Defect formation energy, maximum shift of a host atom and density of states near the Fermi level of point defects in crystals that contain copper

The table lists 10 point defects in crystals that contain copper with their defect formation energy, maximum shift of a host atom and density of states near the Fermi level. All values come from r2SCAN calculations run in the unnamed plane-wave code.

```
crystal     crystal structure                                                            defect  defect formation energy (eV)  max. shift of a host atom (Å)  DOS within 0.4 eV of the Fermi level (states/eV per atom)
In3Cu8Ag                  R3m       In vacancy (next to 3 Ag, 12 Cu and 1 In), cell of 35 atoms                         1.685                            0.7                                                       0.35
Cu5AgSn2                 Pmm2                        Cu vacancy (site 3 of 3), cell of 31 atoms                         0.088                            0.4                                                       0.27
Ni4CuAuSn2               R-3m  Ni vacancy (next to 1 Au, 3 Cu, 6 Ni and 4 Sn), cell of 31 atoms                        -0.087                            0.3                                                       0.49
AlCu3Ag3Sn                 Pm                                      Al vacancy, cell of 31 atoms                         1.598                            0.2                                                       0.28
Ba2CuHgO4              P4/mmm                         O vacancy (5-fold site), cell of 31 atoms                         2.300                            0.2                                                       0.11
CaCuO2                 P4/mmm                                      Ca vacancy, cell of 31 atoms                         7.441                            0.1                                                       0.26
Cu                        fcc                                  C interstitial, cell of 28 atoms                         2.756                            0.1                                                       0.31
Al4CoCu2Ir               Cmm2                        Al vacancy (site 3 of 3), cell of 31 atoms                         2.939                            0.1                                                       0.26
TiCuW                    P3m1                                W-on-Ti antisite, cell of 27 atoms                        -0.140                            0.1                                                       0.90
Ni2Cu7                  P-31m                                      Ni vacancy, cell of 26 atoms                         1.235                            0.0                                                       0.52
```

Put the maximum shift of a host atom next to the defect formation energy. No clear pattern shows up in this set. Group the crystals. The 3 that contain silver have a mean maximum shift of a host atom of 0.4 Å. The remaining ones have a mean of 0.1 Å. The defects carry no charge. Their energies are given for exchange of atoms with the pure elements.